## Volume per atom and density of crystals with the hcp structure

Below are the volume per atom and density for 7 crystals with the hcp structure, calculated with r2SCAN as implemented in the unnamed code.

| crystal | volume per atom (Å³) | density (g/cm³) |
|---|---|---|
| K | 76.5 | 0.85 |
| Na | 37.8 | 1.01 |
| S | 17.0 | 3.13 |
| Ba | 66.1 | 3.45 |
| Ta | 18.5 | 16.25 |
| Re | 14.7 | 21.04 |
| Ir | 14.3 | 22.37 |

Of all the entries, K shows the largest volume per atom (76.5 Å³) and Ir the smallest (14.3 Å³). There is a general tendency for the volume per atom to be smaller where the density is higher, with some exceptions.

The trend breaks for Ba relative to Na, where a higher density (3.45 g/cm³ rather than 1.01 g/cm³) comes with a volume per atom that is larger, namely 66.1 Å³ rather than 37.8 Å³. Compared with Na, the crystal Ba has more volume per atom, yet it is denser. This comes down to atomic mass: the mean is 137 u for Ba and 23 u for Na, and because density is mean atomic mass divided by volume per atom, the heavier atoms more than make up for the larger volume.